I ran PBE calculations in Quantum ESPRESSO for 6 crystals that contain oxygen. The table gives the resulting band gap and formation energy for each of them.

| crystal | structure | band gap (eV) | formation energy (eV/atom) |
|---|---|---|---|
| Li4SO3 | P3m1 | 0.00 | −1.19 |
| VWMo2O8 | Pmmm | 0.00 | −1.97 |
| TiCu2WO6 | R3 | 0.50 | −1.76 |
| ZrTiGe2O6 | P4/mmm | 1.05 | −2.00 |
| Al3In3WO12 | R3 | 2.65 | −2.13 |
| BaCaZr2O6 | P4mm | 2.98 | −3.19 |

A higher formation energy tends to come with a smaller band gap here, although the pattern is not strict. Compare TiCu2WO6 with VWMo2O8: with formation energy values of −1.76 eV/atom and −1.97 eV/atom, the formation energy of TiCu2WO6 is higher. Its band gap, however, is larger, at 0.50 eV against 0.00 eV.